Below, 16 crystals of space group Pm are listed together with their mean nearest-neighbour distances, which were obtained from PBEsol calculations in the unnamed plane-wave code. It should be kept in mind that the mean atomic mass is given by the formula alone.

| crystal | mean nearest-neighbour distance (Å) | mean atomic mass (u) |
|---|---|---|
| Cs3RbPb4Br12 | 3.080 | 113.6 |
| Ag5Au3Sn8 | 2.799 | 130.0 |
| HfCdFe2Re2 | 2.621 | 129.2 |
| TaNbMo2As8 | 2.564 | 88.8 |
| SiGe4Sn2Pb | 2.546 | 95.4 |
| ZrHf4Ti2IrSi8 | 2.524 | 82.4 |
| Nb3Ru3Si2GeSn | 2.462 | 82.9 |
| Ni2PtRuGe4 | 2.406 | 88.0 |
| SbP3 | 2.362 | 53.7 |
| Ni4Ru4Si5Ge3 | 2.355 | 62.3 |
| Co3PdSi3Ge | 2.289 | 55.0 |
| Al3B5As8 | 2.078 | 45.9 |
| Ta2VCN2 | 2.054 | 75.5 |
| CdCo3O4 | 1.949 | 44.2 |
| Zr3Si3N8 | 1.823 | 33.6 |
| HfSi2Ge3N8 | 1.793 | 40.3 |

The smallest mean nearest-neighbour distance was calculated for HfSi2Ge3N8 and the largest for Cs3RbPb4Br12, with values of 1.793 Å and 3.080 Å respectively. Crystals with a larger mean nearest-neighbour distance tend to have a higher mean atomic mass as well. One exception is given by SbP3, whose mean nearest-neighbour distance (2.362 Å) is larger than that of Ta2VCN2 (2.054 Å) while its mean atomic mass (53.7 u) is lower than that of Ta2VCN2 (75.5 u). ZrHf4Ti2IrSi8 and Ni2PtRuGe4 also depart from the tendency. Although a larger mean nearest-neighbour distance is obtained for ZrHf4Ti2IrSi8 (2.524 Å, compared with 2.406 Å for Ni2PtRuGe4), its mean atomic mass of 82.4 u is lower than the 88.0 u found for Ni2PtRuGe4.